This table lists the mean nearest-neighbour distance, Young's modulus and Debye temperature of 15 crystals that contain sulfur. All values were calculated with PET-MAD-S 1.6 in UPET.

| crystal | structure | mean nearest-neighbour distance (Å) | Young's modulus (GPa) | elastic Debye temperature (K) |
|---|---|---|---|---|
| Zn8TeSe2S5 | Pm | 2.370 | 81.4 | 309 |
| Ti3S4 | P6_3/m | 2.427 | 121.0 | 472 |
| La2TaNbS8 | C2 | 2.447 | 72.8 | 280 |
| Zn3Te2S | Cm | 2.464 | 67.5 | 252 |
| TiSnS4 | Imma | 2.470 | 73.0 | 331 |
| LiSbS3 | R3c | 2.479 | 69.2 | 330 |
| Cd2BiAsS6 | P-31c | 2.508 | 43.1 | 213 |
| Hg5SeS4 | R3m | 2.581 | 34.6 | 145 |
| BaSeS | Cc | 2.588 | 33.0 | 178 |
| Cd5HgTe3S3 | P3m1 | 2.642 | 33.2 | 157 |
| Cd5TeSe2S2 | I4mm | 2.708 | 68.5 | 234 |
| Cd7Te5SeS | Cm | 2.721 | 35.0 | 159 |
| Hg6Te5S | P-4m2 | 2.787 | 34.6 | 134 |
| Cd6Te2Se3S | C2/m | 2.792 | 67.7 | 225 |
| PbS | rock salt | 2.992 | 71.1 | 214 |

The Young's modulus ranges from 33.0 GPa for BaSeS to 121.0 GPa for Ti3S4. As a rule, the Debye temperature is higher where the Young's modulus is higher. This is a tendency, not a strict law. PbS and Zn3Te2S go against this tendency. PbS has the higher Young's modulus of the two (71.1 GPa against 67.5 GPa), yet its Debye temperature (214 K) is lower than that of Zn3Te2S (252 K). On average, the Young's modulus is 34.1 GPa for the 3 crystals that contain mercury, and 66.9 GPa for the rest. Not every crystal here is known to be makeable. These calculations cannot show that, and some of the entries exist only on paper.